The table below lists volume per atom, density of states near the Fermi level, degree of spin polarisation near the Fermi level and maximum atomic spin moment for 8 crystals that contain sulfur, all calculated with rev-vdW-DF2 in VASP 6.6.1. Whether every crystal here can be made is not something these calculations show. Some are known only on paper.

<table>
<tr><th>crystal</th><th>volume per atom (Å³)</th><th>DOS within 0.2 eV of the Fermi level (states/eV per atom)</th><th>degree of spin polarisation (%)</th><th>max. spin moment of an atom (μB)</th></tr>
<tr><td>MnGa2S4 (R3m)</td><td>20.265</td><td>0.31</td><td>5</td><td>3.83</td></tr>
<tr><td>VWS4 (P-6m2)</td><td>17.516</td><td>0.33</td><td>37</td><td>0.67</td></tr>
<tr><td>VPtS4 (P-3m1)</td><td>18.070</td><td>0.35</td><td>68</td><td>1.12</td></tr>
<tr><td>FeC2S2N2 (C2/m)</td><td>16.120</td><td>0.46</td><td>86</td><td>3.37</td></tr>
<tr><td>VPtSe2S2 (P-3m1)</td><td>19.366</td><td>0.52</td><td>72</td><td>1.32</td></tr>
<tr><td>VP2S6 (R3)</td><td>20.704</td><td>0.54</td><td>100</td><td>1.14</td></tr>
<tr><td>V2Te2SeS (P3m1)</td><td>21.485</td><td>0.75</td><td>31</td><td>0.82</td></tr>
<tr><td>TaFeTe2S2 (P-6m2)</td><td>20.853</td><td>1.12</td><td>10</td><td>1.55</td></tr>
</table>

TaFeTe2S2 has the highest density of states near the Fermi level here (1.12 states/eV per atom), and MnGa2S4 the lowest (0.31 states/eV per atom). Mostly, the crystals with a higher density of states near the Fermi level also show a larger volume per atom. Compare FeC2S2N2 with MnGa2S4: FeC2S2N2 has the higher density of states near the Fermi level, 0.46 states/eV per atom against 0.31 states/eV per atom, while its volume per atom of 16.120 Å³ is smaller than the 20.265 Å³ of MnGa2S4.